Computed work function and mean nearest-neighbour distance in films with (0001) faces

I ran r2SCAN calculations in VASP for 8 films with (0001) faces. The table gives the resulting work function and mean nearest-neighbour distance for each of them.

```
crystal,crystal structure,film,work function (eV),mean nearest-neighbour distance (Å)
WSi2(0001),P6_222,8.8 Å,4.19,2.4867
In3Ag2(0001),P-3m1,11.7 Å,4.27,2.8883
WSn2(0001),P6_222,12.5 Å,4.17,2.7785
Te(0001),P3_121,10.0 Å,4.65,2.7737
In(0001),hcp,13.2 Å,3.87,3.2729
Zr3C2(0001),R-3c,5.4 Å,4.21,2.0310
Hf(0001),hcp,10.0 Å,4.50,2.9834
Ni3Sn(0001),P6_3/mmc,8.4 Å,4.81,2.5179
```

The mean nearest-neighbour distance ranges from 2.0310 Å for Zr3C2(0001) up to 3.2729 Å for In(0001). Sorting the table by work function does not bring the mean nearest-neighbour distance values into any recognizable order.